**Films that contain zinc: minimum direct gap, electron affinity and ionisation energy**

The values in this table are calculated minimum direct gap, electron affinity and ionisation energy for 10 films that contain zinc, obtained with HSE06@PBE as implemented in GPAW 26.7.0. The crystal structures were relaxed beforehand with PBEsol.

```
crystal	crystal structure	film	minimum direct gap (eV)	electron affinity (eV)	ionisation energy (eV)
ZnCd2Te3(010)	Imm2	13.5 Å	2.1	3.505	5.57
ZnTe(110)	zinc blende	15.0 Å	2.5	3.094	5.61
ZnCd2Te2Se(11-20)	P3m1	6.6 Å	2.3	3.558	5.81
Zn2PI(11-20)	P3m1	8.1 Å	2.8	3.110	5.94
ZnCdTeSe(11-20)	P3m1	6.4 Å	2.7	3.454	6.13
MgZnTe2(11-20)	R3m	4.4 Å	3.4	2.759	6.15
Zn2CdSe3(10-10)	P6_3mc	7.1 Å	2.4	3.755	6.16
Zn2SeS(11-20)	R3m	5.8 Å	3.3	3.401	6.54
Zn2CdHgS4(11-20)	P3m1	5.9 Å	3.0	3.675	6.70
MgZnHgS3(11-20)	P3m1	7.9 Å	2.9	3.868	6.73
```

MgZnTe2(11-20) has the largest minimum direct gap, 3.4 eV, while ZnCd2Te3(010) has the smallest, 2.1 eV. The ionisation energy and the minimum direct gap tend to rise together: a higher ionisation energy usually goes with a larger minimum direct gap. The tendency does not hold for Zn2CdSe3(10-10) and Zn2PI(11-20). Although the ionisation energy of Zn2CdSe3(10-10), 6.16 eV, is higher than that of Zn2PI(11-20), 5.94 eV, its minimum direct gap of 2.4 eV is smaller than the 2.8 eV of Zn2PI(11-20). Splitting the table gives a mean minimum direct gap of 2.5 eV for the 5 crystals that contain cadmium and 3.0 eV for all others. At nearly equal ionisation energy, 6.15 eV for MgZnTe2(11-20) and 6.16 eV for Zn2CdSe3(10-10), the two crystals differ clearly in minimum direct gap, with 3.4 eV and 2.4 eV.